For 7 crystals of space group I4/mmm that contain platinum we computed the minimum optical phonon frequency, Poisson's ratio, maximum zone-centre phonon frequency without LO shift and elastic constant C33 with PBEsol in the unnamed code, and the results are collected in the table.

```
crystal   min. optical phonon at Γ (cm⁻¹)  Poisson's ratio  max. phonon at Γ, no LO shift (cm⁻¹)  C33 (GPa)
NbAl5Pt2                             79.7           0.3001                                   350     236.41
Al4Pt                                73.0           0.3052                                   329     209.45
MnFe2Pt5                             72.7           0.3137                                   244     329.37
MgPd2Pt5                             78.7           0.3262                                   299     318.66
Fe2PdPt5                             56.8           0.3355                                   236     324.94
NiCu2Pt                             144.9           0.3680                                   254     258.47
Ag3Pt                               116.4           0.3701                                   190     181.33
```

In the Poisson's ratio column the two ends are Ag3Pt and NbAl5Pt2: Ag3Pt has the highest Poisson's ratio with 0.3701, and NbAl5Pt2 the lowest Poisson's ratio with 0.3001. Crystals with a higher Poisson's ratio tend to have a lower maximum zone-centre phonon frequency without LO shift, though this is not a strict rule. The tendency does not hold for MgPd2Pt5 and MnFe2Pt5. The Poisson's ratio of MgPd2Pt5 is higher, 0.3262 compared with 0.3137, but its maximum zone-centre phonon frequency without LO shift, 299 cm⁻¹, is higher than that of MnFe2Pt5, 244 cm⁻¹.